We now look at 12 crystals that contain oxygen. Their densities, as given below, come from MACE-MPA-0 calculations carried out in MACE. The mean atomic mass is not a calculated result. It follows directly from the chemical formula.

```
crystal,structure,mean atomic mass (u),density (g/cm³)
YAlO3,R32,32.8,4.644
KScSn2O6,Pmm2,41.7,4.938
Li2TaVO6,R-3,34.2,5.519
SnSO,P2_13,55.6,5.782
SrEuTi2O6,I-42m,43.1,5.857
SrBiIO2,Cmcm,91.1,6.255
In2Cd3SiO8,Cm,51.6,6.306
Ga3InO6,R-3,42.0,6.473
Ba4TiRuSn2O12,I4/mmm,56.4,6.698
LuVO4,I4_1/a,48.3,6.863
ZrHfPb2O6,P4/mmm,78.0,8.851
Ru2SnPb3O9,P4/mmm,72.4,9.071
```

Crystals with a higher density mostly have a higher mean atomic mass as well, although this is a tendency rather than a strict rule. Not every pair follows this. Although Ga3InO6 has a higher density than SnSO (6.473 g/cm³ against 5.782 g/cm³), its mean atomic mass is lower (42.0 u against 55.6 u).

At first sight it may seem odd that SnSO is less dense than Ga3InO6 although its atoms are heavier. The explanation is that they take up more room, with a volume per atom of 15.966 Å³ against 10.774 Å³. Since density is mean atomic mass divided by volume per atom, this is the whole reason. The density of SrBiIO2 (6.255 g/cm³) is close to that of In2Cd3SiO8 (6.306 g/cm³). Their mean atomic mass, however, is quite different, 91.1 u for SrBiIO2 and 51.6 u for In2Cd3SiO8. Among these crystals, Ru2SnPb3O9 has the highest density, at 9.071 g/cm³, and YAlO3 the lowest density, at 4.644 g/cm³.